Films with (100) faces: band gap and ionisation energy

The following table covers 18 films with (100) faces and gives their band gap and ionisation energy as calculated with PBE in CP2K 2026.2. These calculations use structures previously relaxed with r2SCAN.

```json
[
  {"crystal": "YSc2In3N6(100)", "crystal structure": "C2/m", "film": "20.9 Å", "band gap (eV)": 1.40, "ionisation energy (eV)": 4.33},
  {"crystal": "Sr2MgWO6(100)", "crystal structure": "I4/m", "film": "11.1 Å", "band gap (eV)": 1.91, "ionisation energy (eV)": 5.46},
  {"crystal": "GaIn3Te4(100)", "crystal structure": "I-42m", "film": "12.4 Å", "band gap (eV)": 0.29, "ionisation energy (eV)": 4.92},
  {"crystal": "TiSiO4(100)", "crystal structure": "C2/m", "film": "4.4 Å", "band gap (eV)": 1.60, "ionisation energy (eV)": 6.00},
  {"crystal": "Al2O3(100)", "crystal structure": "C2/m", "film": "17.4 Å", "band gap (eV)": 4.53, "ionisation energy (eV)": 6.99},
  {"crystal": "GaInSb2(100)", "crystal structure": "Pmn2_1", "film": "4.5 Å", "band gap (eV)": 1.03, "ionisation energy (eV)": 4.82},
  {"crystal": "NbSi2BiO8(100)", "crystal structure": "I-4m2", "film": "6.8 Å", "band gap (eV)": 2.25, "ionisation energy (eV)": 6.82},
  {"crystal": "ZrTiO4(100)", "crystal structure": "Pmma", "film": "9.7 Å", "band gap (eV)": 2.22, "ionisation energy (eV)": 6.51},
  {"crystal": "KMgBi(100)", "crystal structure": "P4/nmm", "film": "4.9 Å", "band gap (eV)": 0.78, "ionisation energy (eV)": 3.06},
  {"crystal": "CsAuO(100)", "crystal structure": "Cmcm", "film": "5.8 Å", "band gap (eV)": 1.36, "ionisation energy (eV)": 2.65},
  {"crystal": "Si5Ge(100)", "crystal structure": "Imm2", "film": "5.8 Å, H-capped", "band gap (eV)": 1.61, "ionisation energy (eV)": 4.82},
  {"crystal": "MgCdHg3S5(100)", "crystal structure": "Imm2", "film": "6.2 Å", "band gap (eV)": 0.95, "ionisation energy (eV)": 5.43},
  {"crystal": "BaSrF4(100)", "crystal structure": "P4/nmm", "film": "4.2 Å", "band gap (eV)": 5.77, "ionisation energy (eV)": 6.82},
  {"crystal": "AlIn2As3(100)", "crystal structure": "I-4m2", "film": "6.3 Å", "band gap (eV)": 0.37, "ionisation energy (eV)": 5.00},
  {"crystal": "Ag3PS4(100)", "crystal structure": "Pmn2_1", "film": "7.5 Å", "band gap (eV)": 2.04, "ionisation energy (eV)": 5.73},
  {"crystal": "ZrO2(100)", "crystal structure": "P4_2/nmc", "film": "7.2 Å", "band gap (eV)": 3.51, "ionisation energy (eV)": 5.99},
  {"crystal": "SnO2(100)", "crystal structure": "rutile", "film": "7.3 Å", "band gap (eV)": 1.61, "ionisation energy (eV)": 8.10},
  {"crystal": "HfSiO4(100)", "crystal structure": "P-42_1m", "film": "4.5 Å", "band gap (eV)": 5.17, "ionisation energy (eV)": 8.11}
]
```

A larger band gap usually goes with a higher ionisation energy in this set. ZrO2(100) and SnO2(100) go the other way. ZrO2(100) has the larger band gap, 3.51 eV against 1.61 eV, and still its ionisation energy is lower, 5.99 eV against 8.10 eV.